# Table of density and volume per atom for crystals of space group Imm2

GFN1-xTB calculations in tblite 0.8.0 give the density and volume per atom of the 8 crystals of space group Imm2 listed here. Unlike the other columns, the mean atomic mass comes from the formula alone.

| crystal | mean atomic mass (u) | density (g/cm³) | volume per atom (Å³) |
|---|---|---|---|
| SiGe4Sn | 72.89 | 4.8 | 25.2 |
| Si4Ge3Sn3 | 68.64 | 4.5 | 25.5 |
| Si2Ge7Sn | 68.33 | 4.6 | 24.5 |
| Si3Ge4Sn2C | 62.42 | 4.8 | 21.7 |
| Si9Sn5 | 60.45 | 3.9 | 25.6 |
| HfSi4C5 | 35.09 | 4.8 | 12.2 |
| ZrSi4C5 | 26.36 | 3.6 | 12.2 |
| TiSi4C5 | 22.03 | 3.2 | 11.3 |

Crystals with a higher mean atomic mass mostly have a larger volume per atom as well. Compare SiGe4Sn with Si9Sn5: mean atomic mass 72.89 u against 60.45 u, volume per atom 25.2 Å³ against 25.6 Å³. The mean atomic mass of SiGe4Sn is higher, and still its volume per atom is smaller.